## Films with (11-20) faces that contain oxygen: surface energy and minimum direct gap

Here we look at 14 films with (11-20) faces that contain oxygen. Their surface energy and minimum direct gap were calculated with r2SCAN in VASP and are given in the table.

```
crystal,crystal structure,film,surface energy (J/m²),minimum direct gap (eV)
LiTaO3(11-20),R3c,5.2 Å,1.211,4.43
RbSrCO3F(11-20),P-6m2,13.2 Å,0.510,4.30
Y2ScAlO6(11-20),P-6m2,5.3 Å,1.319,3.48
LaY3O6(11-20),P3m1,3.7 Å,1.202,3.42
MgZnO2(11-20),R3m,9.7 Å,1.348,2.47
WO3(11-20),P6/mmm,12.4 Å,1.264,1.47
NaBiO3(11-20),R-3,8.4 Å,1.023,1.33
ScGaCu2O4(11-20),P-3m1,7.7 Å,1.106,1.29
SrBi2O6(11-20),P-31m,11.1 Å,1.066,1.29
ZnCdO2(11-20),P3m1,6.8 Å,0.834,1.21
ScInCu2O4(11-20),P-3m1,4.9 Å,1.191,0.76
LiNbO2(11-20),P6_3/mmc,7.2 Å,2.408,0.55
CuRhO2(11-20),R-3m,6.1 Å,1.479,0.48
PdAs2O6(11-20),P-31m,9.8 Å,0.895,0.44
```

LiTaO3(11-20) has the largest minimum direct gap here, 4.43 eV, while PdAs2O6(11-20) has the smallest minimum direct gap, 0.44 eV. In this table the surface energy and the minimum direct gap are not related in any clear way. The mean minimum direct gap is 0.84 eV for the 3 crystals that contain copper and 2.22 eV for those that do not. LaY3O6(11-20) and ScInCu2O4(11-20) have nearly the same surface energy (1.202 J/m² and 1.191 J/m²) but clearly different minimum direct gaps: 3.42 eV and 0.76 eV.